Here are 14 point defects in crystals that contain ruthenium. The columns show distance to the site's neighbours and density of states near the Fermi level. These are calculated values. The method is PBEsol, and the program is Quantum ESPRESSO.

| crystal | crystal structure | defect | mean distance to neighbours (Å) | DOS within 0.4 eV of the Fermi level (states/eV per atom) |
|---|---|---|---|---|
| ScRu2 | P6_3/mmc | 8.33% Ti | 3.0036 | 1.02 |
| RhRu9 | P-6m2 | 11.1% Pd | 2.7153 | 0.92 |
| GaRu | P4/mmm | 12.5% In, −1.5% biaxial strain in the (001) plane | 2.6701 | 0.83 |
| LaRu3Si2 | P6/mmm | 16.7% Sb | 2.6267 | 0.74 |
| CuRu3 | P-6m2 | 25% Ag | 2.7003 | 0.73 |
| YRu3B2 | P6/mmm | 25% C | 2.1327 | 0.60 |
| NbRuO4 | Cmmm | F-doped, cell of 24 atoms | 2.2414 | 0.57 |
| RuO2 | rutile | 12.5% F | 2.0937 | 0.57 |
| Nb3RuN4 | P3m1 | 16.7% Sn, −0.75% biaxial strain in the (0001) plane | 2.9061 | 0.45 |
| Al7Cu2Ru5 | P4/mmm | 14.3% Ge | 2.7380 | 0.44 |
| LaAl2Ru2B | P4/mmm | Co-doped, cell of 24 atoms | 2.0221 | 0.43 |
| BaRu2As2 | I4/mmm | 10% Si | 2.3333 | 0.40 |
| Al4CoNiRu2 | R-3m | Mo-doped, cell of 32 atoms | 2.5649 | 0.38 |
| PdRuSi4 | R-3m | 25% As | 2.7328 | 0.37 |

In this set, the distance to the site's neighbours does not follow the density of states near the Fermi level in any clear way. The top value of the distance to the site's neighbours belongs to ScRu2 with 8.33% Ti: 3.0036 Å. The bottom value belongs to Co-doped LaAl2Ru2B: 2.0221 Å.